# Elastic constant C11, volume per atom and Poisson's ratio computed for a set of crystals of space group P-6m2

Below are calculated elastic constant C11, volume per atom and Poisson's ratio for 9 crystals of space group P-6m2. The method throughout is PET-OMat-S, and the code is UPET 0.3.1.

| crystal | C11 (GPa) | volume per atom (Å³) | Poisson's ratio |
|---|---|---|---|
| NbCo4W | 378.6 | 12.36 | 0.30 |
| CoNi2Cu | 304.3 | 11.03 | 0.31 |
| Ta4VN5 | 625.0 | 10.53 | 0.24 |
| ZrTi6CrC4 | 247.4 | 12.99 | 0.37 |
| VMoN2 | 591.7 | 9.42 | 0.26 |
| Ni3Pd | 289.3 | 12.13 | 0.35 |
| Ta5MoN6 | 622.9 | 10.83 | 0.25 |
| FeCo2Pd | 229.9 | 12.34 | 0.36 |
| AgSn3 | 71.3 | 25.33 | 0.39 |

No crystal in the table has a Poisson's ratio above that of AgSn3 (0.39) or below that of Ta4VN5 (0.24). The elastic constant C11 and the Poisson's ratio mostly move in opposite directions here, with a few crystals out of step. An exception to watch for is ZrTi6CrC4. Its elastic constant C11 of 247.4 GPa is above the 229.9 GPa of FeCo2Pd, and still its Poisson's ratio (0.37) is higher than that of FeCo2Pd (0.36). If we take only the 3 crystals that contain nitrogen, the Poisson's ratio averages 0.25. Over the remaining crystals it averages 0.35.